**Table of electron affinity and ionisation energy for films with (0001) faces**

This table covers 10 films with (0001) faces. For each crystal it gives the electron affinity and ionisation energy. The values come from calculations with r2SCAN+rVV10, run in VASP. Before these calculations, the structures were relaxed with another method. That method was PBEsol.

\begin{tabular}{lrrrr}
\hline
crystal & crystal structure & film & electron affinity (eV) & ionisation energy (eV) \\
\hline
Ge2Sn2F(0001) & – & 14 Å, H-capped, F at the surface & 7.4 & 7.49 \\
Ge2Sn2Cl(0001) & – & 14 Å, H-capped, Cl at the surface & 6.2 & 6.30 \\
Ge2Sn2Br(0001) & – & 14 Å, H-capped, Br at the surface & 5.7 & 5.85 \\
SiO2(0001) & P3\_221 & 9.1 Å & 4.4 & 8.70 \\
MgTi2GeO6(0001) & – & 9 Å, Ge at the surface & 3.8 & 6.52 \\
MgTi2SnO6(0001) & – & 9 Å, Sn at the surface & 3.0 & 6.21 \\
MgTiO3(0001) & – & 9 Å, Mg at the surface & 2.2 & 6.35 \\
K3Sb(0001) & P6\_3/mmc & 21.4 Å & 1.7 & 2.43 \\
La2O3(0001) & P-3m1 & 12.1 Å & 1.3 & 5.75 \\
SrMgTi2O6(0001) & – & 9 Å, Sr at the surface & 0.4 & 3.35 \\
\hline
\end{tabular}

As a rule, a larger electron affinity goes with a higher ionisation energy in this table. Compare Ge2Sn2Br(0001) with MgTiO3(0001). The electron affinity is larger for Ge2Sn2Br(0001) (5.7 eV against 2.2 eV). The ionisation energy is lower for Ge2Sn2Br(0001) (5.85 eV against 6.35 eV). This runs against the tendency. SiO2(0001) has the highest ionisation energy in the table, at 8.70 eV. K3Sb(0001) has the lowest, at 2.43 eV.